Longitudinal speed of sound and maximum zone-centre phonon frequency without LO shift of crystals that contain lead

This table gives calculated longitudinal speed of sound and maximum zone-centre phonon frequency without LO shift for 13 crystals that contain lead. The calculations used PBE and were run in VASP.

| crystal | structure | longitudinal speed of sound (km/s) | max. phonon at Γ, no LO shift (cm⁻¹) |
|---|---|---|---|
| SnPb4Se5 | I4/mmm | 3.3 | 140.44 |
| SrTi2PbO6 | Fm-3m | 6.8 | 781.35 |
| Pb2TeS | P4/mmm | 3.2 | 85.34 |
| PbF2 | fluorite | 3.6 | 239.68 |
| Ba2TiPbO6 | P4mm | 5.3 | 679.79 |
| KPb2 | cubic Laves | 2.2 | 96.37 |
| LaPb3 | Cu3Au type | 2.7 | 110.29 |
| Ge2PbSe3 | P-3m1 | 4.0 | 175.36 |
| SiPbO3 | cubic perovskite | 6.3 | 524.41 |
| Pb4SeS3 | Pm-3m | 3.5 | 102.47 |
| SnPbO3 | cubic perovskite | 5.3 | 635.98 |
| Ge2PbS3 | P-3m1 | 4.5 | 241.45 |
| KPbCl3 | cubic perovskite | 3.2 | 129.91 |

The range of longitudinal speed of sound runs from 2.2 km/s for KPb2 up to 6.8 km/s for SrTi2PbO6. The longitudinal speed of sound mostly goes up with the maximum zone-centre phonon frequency without LO shift. KPbCl3 and Pb4SeS3 run the other way. The maximum zone-centre phonon frequency without LO shift of KPbCl3, at 129.91 cm⁻¹, is higher than the 102.47 cm⁻¹ of Pb4SeS3, yet the longitudinal speed of sound of KPbCl3 is lower, at 3.2 km/s against 3.5 km/s. In the table, 4 crystals contain oxygen. Their mean longitudinal speed of sound is 5.9 km/s, compared with 3.4 km/s for the rest.